Debye temperature, Young's modulus and formation energy across a set of crystals that contain fluorine

The table below lists the Debye temperature, Young's modulus and formation energy of 11 crystals that contain fluorine, which I calculated with PBEsol in VASP.

\begin{tabular}{lrrrr}
\hline
crystal & structure & elastic Debye temperature (K) & Young's modulus (GPa) & formation energy (eV/atom) \\
\hline
Tl2SnF6 & Fm-3m & 120.9 & 16.08 & -2.2036 \\
In2SiF6 & Fm-3m & 131.0 & 11.56 & -2.5359 \\
Rb4BrF3 & Pm-3m & 189.5 & 27.15 & -2.3220 \\
Rb4ClF3 & Pm-3m & 207.1 & 30.22 & -2.4137 \\
NaAgAu2F8 & I422 & 216.2 & 43.11 & -1.3987 \\
Na2YS2F & Cmmm & 373.0 & 70.44 & -1.9705 \\
InOF & R-3m & 373.9 & 123.72 & -2.0050 \\
SrHF & P4/nmm & 374.7 & 76.12 & -2.2559 \\
LiBF4 & P-43m & 391.4 & 44.20 & -2.9206 \\
KMnF3 & cubic perovskite & 392.3 & 75.07 & -2.5248 \\
NaLi2F3 & Immm & 576.7 & 93.29 & -2.8446 \\
\hline
\end{tabular}

Of all the crystals in the table, NaLi2F3 came out with the highest Debye temperature, 576.7 K, while Tl2SnF6 came out with the lowest Debye temperature, 120.9 K. There was a general tendency for a higher Young's modulus to go with a higher Debye temperature. One exception was InOF: its Young's modulus was higher than that of KMnF3 (123.72 GPa against 75.07 GPa), yet its Debye temperature was lower (373.9 K against 392.3 K).